# Calculated lattice parameter a, product of resistivity and mean free path, Drude plasma energy and density of states near the Fermi level for crystals of the CsCl type that contain tungsten

We report the lattice parameter a, product of resistivity and mean free path, Drude plasma energy and density of states near the Fermi level of 6 crystals of the CsCl type that contain tungsten. All values were computed with r2SCAN in the unnamed plane-wave code.

```json
[
  {"crystal": "TaW", "a (Å)": 3.23, "resistivity × mean free path (×10⁻¹⁶ Ω m²)": 6.1, "Drude plasma energy (eV)": 8.086, "DOS within 0.2 eV of the Fermi level (states/eV per atom)": 0.71},
  {"crystal": "ReW", "a (Å)": 3.13, "resistivity × mean free path (×10⁻¹⁶ Ω m²)": 5.1, "Drude plasma energy (eV)": 8.755, "DOS within 0.2 eV of the Fermi level (states/eV per atom)": 0.81},
  {"crystal": "WMo", "a (Å)": 3.16, "resistivity × mean free path (×10⁻¹⁶ Ω m²)": 7.5, "Drude plasma energy (eV)": 7.352, "DOS within 0.2 eV of the Fermi level (states/eV per atom)": 0.47},
  {"crystal": "WSi", "a (Å)": 3.04, "resistivity × mean free path (×10⁻¹⁶ Ω m²)": 4.5, "Drude plasma energy (eV)": 8.187, "DOS within 0.2 eV of the Fermi level (states/eV per atom)": 1.06},
  {"crystal": "VW", "a (Å)": 3.07, "resistivity × mean free path (×10⁻¹⁶ Ω m²)": 5.7, "Drude plasma energy (eV)": 7.819, "DOS within 0.2 eV of the Fermi level (states/eV per atom)": 0.82},
  {"crystal": "NbW", "a (Å)": 3.23, "resistivity × mean free path (×10⁻¹⁶ Ω m²)": 6.9, "Drude plasma energy (eV)": 8.208, "DOS within 0.2 eV of the Fermi level (states/eV per atom)": 0.60}
]
```

We observe an inverse trend between the density of states near the Fermi level and the lattice parameter a. Exceptions may occur. Compare TaW with WMo. The density of states near the Fermi level is higher for TaW (0.71 states/eV per atom against 0.47 states/eV per atom). The lattice parameter a is larger for TaW (3.23 Å against 3.16 Å).